# Computed mean nearest-neighbour distance and surface energy of films with (11-20) faces

The table that follows gives calculated values of mean nearest-neighbour distance and surface energy for 8 films with (11-20) faces. All calculations were run in MACE with MACE-MPA-0.

```
crystal          crystal structure   film  mean nearest-neighbour distance (Å)  surface energy (J/m²)
Ti2CN(11-20)                  R-3m  9.1 Å                                 2.06                   3.14
HfTaNbC3(11-20)               P3m1  4.8 Å                                 2.18                   2.96
RhRu(11-20)                   R-3m  4.0 Å                                 2.58                   2.62
CoCu(11-20)                WC type  8.7 Å                                 2.41                   1.82
HfAs(11-20)               P6_3/mmc  9.4 Å                                 2.62                   1.35
Ca4Sb2Se(11-20)              P-6m2  9.9 Å                                 2.94                   0.44
MgZnSe2(11-20)                 R3m  6.1 Å                                 2.47                   0.39
HgCdSe2(11-20)                P3m1  6.6 Å                                 2.64                   0.19
```

A larger mean nearest-neighbour distance generally goes along with a lower surface energy in this table. A comparison of HfAs(11-20) with MgZnSe2(11-20) runs the other way. With 2.62 Å against 2.47 Å, the mean nearest-neighbour distance of HfAs(11-20) is larger, while its surface energy, 1.35 J/m² against 0.39 J/m², is higher. The highest surface energy in the table, 3.14 J/m², belongs to Ti2CN(11-20), whereas HgCdSe2(11-20) has the lowest, 0.19 J/m².